I ran PBEsol calculations in ABINIT for 13 crystals that contain strontium, and the table below gives the band gaps that came out of them. For the structures, I took the ones previously relaxed with PBE. The mean atomic mass is listed only for reference, since it follows from the formula rather than from the calculations.

```
crystal           structure  mean atomic mass (u)  band gap (eV)
Sr5Ca3               I4/mmm                  69.8           0.00
Ba3SrBi2               Immm                 152.9           0.00
SrTiO3               I4/mcm                  36.7           1.85
SrZn2N2               P-3m1                  49.3           0.43
BaSrF4               P4/mmm                  50.2           6.30
SrSnPb2              P4/mmm                 155.2           0.00
SrTi2PbO6              P4mm                  48.7           1.80
Sr3Ca5               I4/mmm                  57.9           0.00
Sr2HfTiO6              Amm2                  49.8           2.76
Sr2ZrTiO6            P4/mmm                  41.0           2.28
Ba3SrSb2               Immm                 123.9           0.00
SrZrO3     cubic perovskite                  45.4           3.23
SrCaF4               P4/mmm                  33.9           6.64
```

The mean atomic mass and the band gap broadly run against each other here, so that a higher mean atomic mass usually comes with a smaller band gap. An example that does not follow the pattern is BaSrF4, whose mean atomic mass of 50.2 u exceeds the 36.7 u of SrTiO3, while the band gap of BaSrF4 (6.30 eV) is larger than that of SrTiO3 (1.85 eV). I also found Sr2HfTiO6 and SrTi2PbO6 running the other way. The mean atomic mass of Sr2HfTiO6 is higher than that of SrTi2PbO6, 49.8 u versus 48.7 u, and yet the band gap of Sr2HfTiO6 is larger, at 2.76 eV versus 1.80 eV. SrZn2N2 and BaSrF4 have nearly the same mean atomic mass, 49.3 u and 50.2 u, yet their band gaps differ clearly, at 0.43 eV and 6.30 eV. With PBEsol, calculated band gaps usually come out smaller than measured values.